Using PET-MAD-S 1.6+D3(BJ) as implemented in UPET 0.3.1, we computed the defect formation energy, outward shift of the neighbours and maximum shift of a host atom of 12 point defects in crystals that contain tin, and the table shows them side by side.

| crystal | crystal structure | defect | defect formation energy (eV) | mean outward shift of neighbours (Å) | max. shift of a host atom (Å) |
|---|---|---|---|---|---|
| SiGeSnN4 | Pm | Ge-on-Sn antisite (site 1 of 2), cell of 28 atoms | -1.647 | -0.167 | 0.26 |
| SnS2 | – | S-on-Sn antisite, sheet, cell of 36 atoms | 4.107 | -0.119 | 0.13 |
| SnO2 | P4_2/mnm | O vacancy, cell of 23 atoms | 2.417 | -0.114 | 0.12 |
| TiSn2Se6 | P-3m1 | Ti vacancy, cell of 35 atoms | 5.755 | -0.046 | 0.64 |
| ZnSnSe2 | R3m | Sn vacancy, cell of 27 atoms | 1.709 | 0.020 | 0.21 |
| Sn2SeS3 | P3m1 | S vacancy (site 1 of 3), cell of 23 atoms | 2.186 | 0.039 | 0.67 |
| PtSnS4 | P2/m | S vacancy (next to 2 Pt and 1 Sn), −2.25% biaxial strain in the (001) plane, cell of 23 atoms | 2.146 | 0.077 | 0.27 |
| PtSnSe2S2 | P2/m | Se vacancy, cell of 23 atoms | 2.120 | 0.094 | 0.29 |
| GeSn3Se8 | P2/m | Se vacancy (site 2 of 4), cell of 23 atoms | 0.772 | 0.182 | 0.74 |
| GeSn2Se6 | P-31m | Sn-on-Se antisite, cell of 27 atoms | 0.706 | 0.257 | 0.76 |
| Cu2ZnSnS4 | I-4 | Sn-on-Zn antisite, cell of 32 atoms | 2.440 | 0.275 | 0.73 |
| SnC | P6_3mc | Sn-on-C antisite (site 1 of 3), cell of 48 atoms | 4.397 | 0.364 | 0.56 |

As a rule, though not without exceptions, the maximum shift of a host atom is larger where the outward shift of the neighbours is larger. The S vacancy in PtSnS4 and the Ti vacancy in TiSn2Se6 do not fit the pattern. The outward shift of the neighbours of the S vacancy in PtSnS4, 0.077 Å, is larger than that of the Ti vacancy in TiSn2Se6, -0.046 Å, but its maximum shift of a host atom is smaller: 0.27 Å versus 0.64 Å. Of all the crystals listed, the Sn-on-C antisite in SnC has the largest outward shift of the neighbours (0.364 Å) and the Ge-on-Sn antisite in SiGeSnN4 the smallest outward shift of the neighbours (-0.167 Å). The defects are neutral, and their energies refer to atoms exchanged with the pure elements.